For 9 crystals of space group P-62m, the mean nearest-neighbour distance, density and minimum direct gap below were calculated with PBE in VASP. The column for mean atomic mass is derived from the formula alone.

| crystal | mean atomic mass (u) | mean nearest-neighbour distance (Å) | density (g/cm³) | minimum direct gap (eV) |
|---|---|---|---|---|
| PbBPF10 | 33.77 | 1.62 | 3.93 | 6.0 |
| LiO | 11.47 | 1.78 | 2.28 | 2.7 |
| Na2OsO4 | 42.89 | 2.04 | 5.74 | 0.3 |
| LiS | 19.50 | 2.37 | 1.91 | 1.5 |
| Na2WSe4 | 77.96 | 2.67 | 5.41 | 0.3 |
| Rb5CuSe3 | 80.87 | 3.01 | 3.24 | 0.4 |
| K5NaTe3 | 66.81 | 3.29 | 2.46 | 1.1 |
| BaBr2 | 99.05 | 3.33 | 4.72 | 3.9 |
| Ba2NaLiBi2 | 120.42 | 3.35 | 5.54 | 0.4 |

Ba2NaLiBi2 has the largest mean nearest-neighbour distance in the table (3.35 Å), and PbBPF10 has the smallest (1.62 Å). Where the mean nearest-neighbour distance is larger, the mean atomic mass is mostly higher as well. LiO runs against this: its mean nearest-neighbour distance is larger than that of PbBPF10 (1.78 Å against 1.62 Å), but its mean atomic mass is lower (11.47 u against 33.77 u).